Using VASP with PBEsol, we obtained the net spin moment per atom and mean nearest-neighbour distance of 12 crystals that contain neodymium, listed below. The mean atomic mass is set by the formula, not by the calculations.

```
crystal,structure,mean atomic mass (u),net moment per atom (μB),mean nearest-neighbour distance (Å)
NdCdPd,P-62m,121,1.22,2.89
Nd2Se3,P-3m1,105,1.20,2.89
NdFeS3,cubic perovskite,59,1.19,2.43
KNdMgHg,F-43m,102,1.03,3.41
LiNdMgHg,F-43m,94,0.97,3.12
Nd2PdO4,I4/mmm,66,0.81,2.17
Nd2V2O7,Fd-3m,46,0.73,2.00
Nd2VZnO6,P4/mmm,50,0.69,2.03
LaNd3Zr4O14,R-3m,53,0.41,2.14
K2LaNdO4,I-4m2,53,0.38,2.37
NdBi2BrO4,P4/mmm,88,0.37,2.42
NdH3C3O6,R3m,21,0.23,1.29
```

The mean atomic mass and the net spin moment per atom broadly rise together: where the mean atomic mass is higher, the net spin moment per atom is mostly larger. An exception appears for NdBi2BrO4 and Nd2V2O7, where NdBi2BrO4 has the higher mean atomic mass (88 u against 46 u) but a smaller net spin moment per atom (0.37 μB against 0.73 μB). The mean net spin moment per atom comes to 0.52 μB across the 7 crystals that contain oxygen, and to 1.12 μB across the others.